**Maximum atomic spin moment and maximum gap near the Fermi level in a set of point defects in crystals that contain oxygen**

This section reports calculated values of the maximum atomic spin moment and maximum gap near the Fermi level for 10 point defects in crystals that contain oxygen. All calculations were carried out in VASP 6.6.1 at the PBEsol level.

```
crystal,crystal structure,defect,max. spin moment of an atom (μB),max. gap near the Fermi level (eV)
AlGaO3,R3,"Ga vacancy (6-fold site), cell of 39 atoms",0.3,3.8
HfO2,P2_1/c,25% Cu,0.3,3.6
Mg2TiGeO6,R3,"Ti-on-Mg antisite (site 1 of 2), cell of 40 atoms",0.8,3.0
LaYO3,P3m1,25% Zr,0.2,2.9
TiO2,P4_2/mnm,"Ti vacancy, −1% biaxial strain in the (001) plane, cell of 47 atoms",0.7,1.7
SrTiO3,P4/mmm,"25% V, +1.5% biaxial strain in the (001) plane",0.7,1.2
K2NiO2,I4/mmm,"K vacancy, −1% biaxial strain in the (001) plane, cell of 24 atoms",1.3,0.5
Cr2O3,R-3c,"Cr interstitial, cell of 41 atoms",2.5,0.5
NaFeO2,P4_12_12,"Mn-doped, cell of 32 atoms",3.5,0.5
LiO,P6_3/mmc,"middle pair of Co dopants, cell of 72 atoms",1.3,0.4
```

The data suggest an inverse link between maximum atomic spin moment and maximum gap near the Fermi level, in the sense that a smaller maximum gap near the Fermi level is mostly found together with a larger maximum atomic spin moment. A counterexample is provided by Mn-doped NaFeO2 and LiO (middle pair of Co dopants). The former has the larger maximum atomic spin moment, 3.5 μB as opposed to 1.3 μB, but the larger maximum gap near the Fermi level, 0.5 eV as opposed to 0.4 eV. The largest maximum atomic spin moment in the table belongs to Mn-doped NaFeO2 (3.5 μB), whereas the smallest maximum atomic spin moment is found for LaYO3 with 25% Zr (0.2 μB).